**Debye temperature, mean nearest-neighbour distance and shear modulus of crystals of three elements**

Below are calculated Debye temperature, mean nearest-neighbour distance and shear modulus for 7 crystals of three elements. Method: SevenNet-0, program: SevenNet 0.13.0.

| crystal | structure | elastic Debye temperature (K) | mean nearest-neighbour distance (Å) | shear modulus (GPa) |
|---|---|---|---|---|
| NbInO4 | P2/c | 423 | 1.981 | 51.5 |
| GaAl3As4 | Pmm2 | 331 | 2.478 | 32.4 |
| MgSiN2 | I-42d | 797 | 1.850 | 87.0 |
| VCr2Sn | Heusler | 134 | 2.636 | 7.3 |
| Cu5Au5Sn2 | P2 | 119 | 2.751 | 10.3 |
| Li4FeF7 | F-43m | 344 | 1.876 | 13.5 |
| FeAsI | Pmn2_1 | 308 | 2.446 | 45.3 |

Mean nearest-neighbour distance and Debye temperature tend to move in opposite directions here. The crystals with a larger mean nearest-neighbour distance mostly show a lower Debye temperature. NbInO4 and Li4FeF7 go against this. NbInO4 has the larger mean nearest-neighbour distance of the two (1.981 Å against 1.876 Å), yet its Debye temperature is higher: 423 K against 344 K. The Debye temperature runs from 119 K for Cu5Au5Sn2 up to 797 K for MgSiN2.